Calculations with SevenNet-0 in SevenNet 0.13.0 gave the mean nearest-neighbour distance and density shown here. The set covers 17 crystals of space group P2_1. The column of mean atomic mass needs no calculation. The formula fixes it.

```json
[
  {"crystal": "TiGeN2O", "mean atomic mass (u)": 32.9, "mean nearest-neighbour distance (Å)": 1.8128, "density (g/cm³)": 3.47},
  {"crystal": "Al2CuPt", "mean atomic mass (u)": 78.1, "mean nearest-neighbour distance (Å)": 2.5430, "density (g/cm³)": 9.04},
  {"crystal": "NiRuGe2", "mean atomic mass (u)": 76.3, "mean nearest-neighbour distance (Å)": 2.4080, "density (g/cm³)": 9.06},
  {"crystal": "Re2SiGe", "mean atomic mass (u)": 118.3, "mean nearest-neighbour distance (Å)": 2.4180, "density (g/cm³)": 13.58},
  {"crystal": "FeNiSi2", "mean atomic mass (u)": 42.7, "mean nearest-neighbour distance (Å)": 2.3141, "density (g/cm³)": 6.31},
  {"crystal": "FeNiSiGe", "mean atomic mass (u)": 53.8, "mean nearest-neighbour distance (Å)": 2.3526, "density (g/cm³)": 7.49},
  {"crystal": "ZrHfSn2O8", "mean atomic mass (u)": 52.9, "mean nearest-neighbour distance (Å)": 2.0936, "density (g/cm³)": 6.84},
  {"crystal": "Co4Si3Ge", "mean atomic mass (u)": 49.1, "mean nearest-neighbour distance (Å)": 2.3308, "density (g/cm³)": 7.25},
  {"crystal": "CoRuSn2", "mean atomic mass (u)": 99.4, "mean nearest-neighbour distance (Å)": 2.6080, "density (g/cm³)": 9.75},
  {"crystal": "Ni2SiGe", "mean atomic mass (u)": 54.5, "mean nearest-neighbour distance (Å)": 2.3921, "density (g/cm³)": 7.46},
  {"crystal": "ScTaO4", "mean atomic mass (u)": 48.3, "mean nearest-neighbour distance (Å)": 2.0333, "density (g/cm³)": 7.19},
  {"crystal": "MnAlFeSb", "mean atomic mass (u)": 64.9, "mean nearest-neighbour distance (Å)": 2.5006, "density (g/cm³)": 7.35},
  {"crystal": "ZrTiS4", "mean atomic mass (u)": 44.6, "mean nearest-neighbour distance (Å)": 2.4659, "density (g/cm³)": 3.89},
  {"crystal": "YAlGaN3", "mean atomic mass (u)": 37.9, "mean nearest-neighbour distance (Å)": 1.9711, "density (g/cm³)": 4.81},
  {"crystal": "Mn2SiGe", "mean atomic mass (u)": 52.6, "mean nearest-neighbour distance (Å)": 2.3377, "density (g/cm³)": 7.05},
  {"crystal": "ZrTiO4", "mean atomic mass (u)": 33.8, "mean nearest-neighbour distance (Å)": 1.9973, "density (g/cm³)": 5.07},
  {"crystal": "ZrTiSe4", "mean atomic mass (u)": 75.8, "mean nearest-neighbour distance (Å)": 2.6199, "density (g/cm³)": 5.59}
]
```

A higher density usually goes with a higher mean atomic mass in this table. Co4Si3Ge goes against this. Its density is higher than that of ZrTiSe4 (7.25 g/cm³ against 5.59 g/cm³). Yet its mean atomic mass is lower (49.1 u against 75.8 u). The volume per atom is 22.52 Å³ for ZrTiSe4 and 11.24 Å³ for Co4Si3Ge. The extra room outweighs the heavier atoms. That is why ZrTiSe4 is the less dense crystal. The 4 crystals that contain titanium have a mean density of 4.50 g/cm³. The rest average 7.94 g/cm³. One element changes down a group: ZrTiO4 5.07 g/cm³, ZrTiS4 3.89 g/cm³, ZrTiSe4 5.59 g/cm³. The density does not move in one direction throughout.